This table gathers calculated lattice parameter a and density for 8 crystals of space group Pmm2 that contain selenium. The calculations were done in UPET 0.3.1 with PET-OMat-S. Note for the mean atomic mass: it comes from the formula alone, not from the calculations.

| crystal | a (Å) | mean atomic mass (u) | density (g/cm³) |
|---|---|---|---|
| SnPb3TeSe2S | 4.3760 | 132.24 | 7.29 |
| HgSnTeSe | 4.4811 | 131.47 | 7.22 |
| Pb2SeS | 4.3151 | 131.36 | 7.58 |
| KLuTeSe | 4.4765 | 105.16 | 4.11 |
| Zn3HgTe2Se2 | 4.2868 | 101.23 | 5.95 |
| BePbSeS | 3.7743 | 81.81 | 5.49 |
| MgCuSeS | 3.9459 | 49.72 | 3.75 |
| MgMnSeS | 4.0942 | 47.57 | 3.25 |

As a rule of thumb for this table, the mean atomic mass is higher in crystals whose lattice parameter a is larger. Not every pair fits. MgMnSeS has a lattice parameter a of 4.0942 Å and BePbSeS one of 3.7743 Å, so the lattice parameter a of MgMnSeS is larger, but the mean atomic mass of MgMnSeS is lower: 47.57 u, compared with 81.81 u for BePbSeS. The 4 crystals that contain tellurium have a mean lattice parameter a of 4.4051 Å, the others one of 4.0324 Å. The lattice parameter a spans from 3.7743 Å for BePbSeS to 4.4811 Å for HgSnTeSe.